This table contains 12 crystals of space group I-4m2 that contain platinum and their elastic constant C12, elastic constant C11 and lattice parameter a, each calculated with PET-OMat-S in UPET.

```
crystal      C12 (GPa)  C11 (GPa)  a (Å)
CoPtB2          185.84     369.69  3.158
HfPtRuSi2       174.61     291.01  3.969
Ni2PdPt         178.64     239.71  3.724
PdPtGe          148.76     194.73  4.031
LaCoPtSi2        56.99     189.02  4.131
TiPtRuSi2       153.74     263.86  3.952
GaIn5Pt3         71.90     121.22  4.532
NiPtSi          134.51     247.86  3.916
CoNiPt2         157.52     244.07  3.740
Ni3Pt3Si2Ge     159.35     224.04  3.816
NiPtGe          155.63     181.95  3.843
ZrPtRuSi2       157.87     290.78  3.988
```

GaIn5Pt3 shows the largest lattice parameter a, 4.532 Å, while CoPtB2 shows the smallest lattice parameter a, 3.158 Å. Crystals with a larger lattice parameter a tend to have a lower elastic constant C12. The tendency does not hold for HfPtRuSi2 and CoNiPt2. Although HfPtRuSi2 has the larger lattice parameter a, 3.969 Å compared with 3.740 Å, its elastic constant C12 of 174.61 GPa is higher than the 157.52 GPa of CoNiPt2. Moving down the group in the series TiPtRuSi2 3.952 Å, ZrPtRuSi2 3.988 Å, HfPtRuSi2 3.969 Å, the lattice parameter a changes direction along the way. For the 3 crystals that contain cobalt, the mean lattice parameter a is 3.676 Å. For the remaining crystals it is 3.975 Å.